The table below covers 7 crystals of space group Pmmm that contain palladium. The volume per atom, density and lattice parameter b in it were calculated with SevenNet-l3i5, using SevenNet.

| crystal | volume per atom (Å³) | density (g/cm³) | b (Å) |
|---|---|---|---|
| Ni3Pd3Si2 | 12.77 | 9.0 | 3.702 |
| FeNiPdPt | 13.73 | 12.6 | 3.812 |
| FeCoNiPd | 12.29 | 9.5 | 3.603 |
| MnFe2Pd5Pt4 | 14.91 | 13.7 | 3.889 |
| NiAg2Pd | 15.76 | 10.0 | 4.040 |
| MnCoNiPd | 12.71 | 9.1 | 3.692 |
| Co3Ni7PdPt | 11.76 | 10.5 | 3.666 |

- There's a tendency here. Where the volume per atom is larger, the lattice parameter b is usually larger as well.
- Not every crystal fits, though. FeCoNiPd has a volume per atom of 12.29 Å³ against 11.76 Å³ for Co3Ni7PdPt, but its lattice parameter b, at 3.603 Å, is smaller than the 3.666 Å of Co3Ni7PdPt.
- The 3 crystals that contain cobalt have a mean lattice parameter b of 3.654 Å, and the rest have one of 3.861 Å.